**Films with (110) faces: electron affinity and ionisation energy**

The table gives calculated values for 9 films with (110) faces. It shows the electron affinity and ionisation energy. We used PBEsol in SIESTA 5.4.2 for all of them.

| crystal | crystal structure | film | electron affinity (eV) | ionisation energy (eV) |
|---|---|---|---|---|
| Cs2NaScI6(110) | Fm-3m | 16.8 Å | 3.4 | 5.50 |
| ZnTe(110) | zinc blende | 19.3 Å | 3.4 | 5.19 |
| InP(110) | zinc blende | 22.8 Å | 4.0 | 5.05 |
| PtSnTe4(110) | – | 11 Å, Pt at the surface | 4.8 | 4.81 |
| B4As3N(110) | – | 14 Å, N at the surface | 4.7 | 4.74 |
| SnC(110) | zinc blende | 5.4 Å, H-capped | 2.4 | 4.66 |
| BaAlAgH6(110) | F-43m | 8.1 Å | 3.5 | 4.48 |
| ScPdSb(110) | half-Heusler | 8.9 Å | 3.6 | 3.69 |
| ScCoTe(110) | half-Heusler | 6.3 Å | 3.2 | 3.23 |

The electron affinity does not tell us much about the ionisation energy in this table. There is no clear pattern. The electron affinity is largest for PtSnTe4(110), at 4.8 eV. It is smallest for SnC(110), at 2.4 eV.